**Films that contain gallium, with calculated mean nearest-neighbour distance and surface energy**

Each row holds one of 14 films that contain gallium. The columns give the mean nearest-neighbour distance and surface energy, calculated with PET-OMAD-S in UPET 0.3.1.

| crystal | crystal structure | film | mean nearest-neighbour distance (Å) | surface energy (J/m²) |
|---|---|---|---|---|
| Ga2InBiSb2(11-20) | P3m1 | 6.7 Å | 2.6896 | 0.42 |
| GaInSbAs(11-20) | P3m1 | 8.7 Å | 2.5561 | 0.31 |
| BaGaCuP2(100) | I-4m2 | 4.0 Å | 2.4636 | 0.69 |
| AlGa4As5(100) | Imm2 | 4.0 Å | 2.4051 | 0.58 |
| Al3Ga2(010) | Immm | 6.2 Å | 2.8180 | 0.82 |
| Ti3Ga(0001) | P6_3/mmc | 16.1 Å | 2.7449 | 1.88 |
| Ga2InAs3(110) | Cmc2_1 | 12.0 Å | 2.4609 | 0.51 |
| GaIn2As2N(100) | Imm2 | 3.8 Å | 2.1298 | 0.39 |
| Li3Ga2(0001) | R-3m | 4.6 Å | 2.5720 | 0.69 |
| Al3GaSb2P2(11-20) | R3m | 8.3 Å | 2.4555 | 0.59 |
| ScGa2InN4(11-20) | P3m1 | 5.0 Å | 1.9471 | 1.51 |
| GaAs(11-20) | wurtzite | 10.1 Å | 2.4331 | 0.59 |
| Ga2InBiAs2(11-20) | P3m1 | 4.3 Å | 2.5128 | 0.34 |
| Ca2GaSb(010) | Amm2 | 4.6 Å | 2.8481 | 0.73 |

Among these crystals, the surface energy is highest for Ti3Ga(0001) (1.88 J/m²). It is lowest for GaInSbAs(11-20) (0.31 J/m²). In this table, the surface energy does not follow the mean nearest-neighbour distance in any clear way. The 6 crystals that contain arsenic have a mean surface energy of 0.45 J/m². The other crystals have a mean of 0.92 J/m².